For 19 crystals that contain carbon, the transverse speed of sound and Poisson's ratio were calculated with MACE-MPA-0 using MACE 0.3.16. The results are collected in the following table. The mean atomic mass is derived from the formula alone and does not come from the calculations.

```
crystal            transverse speed of sound (km/s)  Poisson's ratio  mean atomic mass (u)
AlW4C3 (P6_3/mmc)                             2.734           0.3286                  99.8
Ge3Pb2C (P3m1)                                1.304           0.3623                 107.4
Zr2PC (P4/mmm)                                4.241           0.2205                  56.4
TaVC2 (P2/m)                                  4.191           0.2497                  64.0
HfWGeC (R3m)                                  2.218           0.3290                 111.7
CrMoCN (Cm)                                   3.424           0.3281                  43.5
TaNb3C4 (Pmmm)                                4.504           0.2696                  63.5
MoSiC2 (P6_3mc)                               4.101           0.2743                  37.0
La3InC (Pm-3m)                                2.110           0.2613                 108.7
Hf4NbAlC6 (C2)                                3.896           0.2424                  75.5
SiC (Imm2)                                    5.431           0.2867                  20.0
CaCdC2O6 (P2_1/c)                             2.781           0.3369                  27.3
GaFe3C (Pm-3m)                                3.709           0.2952                  49.9
NbCrAlC (P6_3mc)                              4.061           0.2703                  46.0
Ti5C2N3 (R-3m)                                6.164           0.2140                  30.5
Nb6AlSiC4 (P-6m2)                             3.954           0.2908                  55.0
TaVC2 (P4/mmm)                                4.285           0.2584                  64.0
Sb2CS (P6_3/mmc)                              2.545           0.3155                  71.9
Ni3PbC (Pm-3m)                                1.971           0.3764                  79.1
```

On the whole, the Poisson's ratio is lower where the transverse speed of sound is higher, though the tendency is not strict. The tendency does not hold for SiC and Hf4NbAlC6. Although the transverse speed of sound of SiC is higher (5.431 km/s, compared with 3.896 km/s), its Poisson's ratio of 0.2867 is higher than the 0.2424 of Hf4NbAlC6. Of the crystals in the table, Ni3PbC has the highest Poisson's ratio (0.3764) and Ti5C2N3 the lowest (0.2140).